Calculated with PBE in SIESTA 5.4.2, the maximum atomic spin moment and formation energy of 11 crystals that contain iron are set out below. Mean atomic masses are taken from the formulae and do not come from the calculations. Calculations of this kind do not show whether all of these crystals can be made, and some of them exist only on paper.

```
crystal	structure	max. spin moment of an atom (μB)	formation energy (eV/atom)	mean atomic mass (u)
FeB	Cmcm	1.57	-0.3798	33.3
Fe3O4	Fd-3m	4.03	-1.2215	33.1
KFe2S6	Fd-3m	1.83	-0.2387	38.1
Fe6Co5Ni	Cmmm	2.78	-0.0635	57.4
VFe2Sn	Ama2	2.36	0.0750	70.3
Ca2NbFeO6	Amm2	3.33	-2.5403	32.5
NaFe4BiO8	R3m	3.74	-1.2091	41.7
FePd3	P4/mmm	3.36	-0.1151	93.8
Hf3NbFe8	P3m1	1.87	-0.2658	89.6
MnFe4Co2Pt	P4/mmm	2.80	-0.0287	73.9
MnFe3Ni4	I4/mmm	2.99	-0.0532	57.2
```

The highest formation energy in the table belongs to VFe2Sn, at 0.0750 eV/atom, and the lowest to Ca2NbFeO6, at -2.5403 eV/atom. The mean atomic masses and formation energies broadly rise together: crystals with a higher mean atomic mass mostly show a higher formation energy. Hf3NbFe8 is an exception: its mean atomic mass is higher than that of MnFe3Ni4 (89.6 u against 57.2 u), yet its formation energy is lower (-0.2658 eV/atom against -0.0532 eV/atom).